Calculated values of the lattice thermal conductivity at 300 K and shear modulus for 11 crystals that contain selenium are summarized below. The calculations used PBEsol as implemented in VASP.

\begin{tabular}{lrr}
\hline
crystal & lattice thermal conductivity at 300 K (W/(m K)) & shear modulus (GPa) \\
\hline
RbBiSe2 (R-3m) & 1.6 & 19.86 \\
MgHgSe2 (P-4m2) & 1.8 & 14.44 \\
InCd2AgSe4 (I-42m) & 2.8 & 14.82 \\
Na4SeS (Pmmn) & 2.9 & 16.79 \\
KYSe2 (R-3m) & 4.4 & 25.05 \\
Mg2CdSeS2 (Cmc2\_1) & 5.9 & 16.45 \\
BaSe (rock salt) & 8.2 & 22.80 \\
Mg4Se3S (Pm-3m) & 8.9 & 46.67 \\
MgZnSe2 (Pmc2\_1) & 9.8 & 19.36 \\
MgBe3Se4 (P-43m) & 27.5 & 34.30 \\
Be4Te3Se (P-43m) & 49.1 & 43.17 \\
\hline
\end{tabular}

The shear modulus and the lattice thermal conductivity at 300 K broadly rise together: a higher shear modulus usually goes with a higher lattice thermal conductivity at 300 K. RbBiSe2 runs against this trend. Its shear modulus is higher than that of Mg2CdSeS2 (19.86 GPa against 16.45 GPa), yet its lattice thermal conductivity at 300 K is lower (1.6 W/(m K) against 5.9 W/(m K)). The highest lattice thermal conductivity at 300 K in the table belongs to Be4Te3Se (49.1 W/(m K)), and the lowest to RbBiSe2 (1.6 W/(m K)).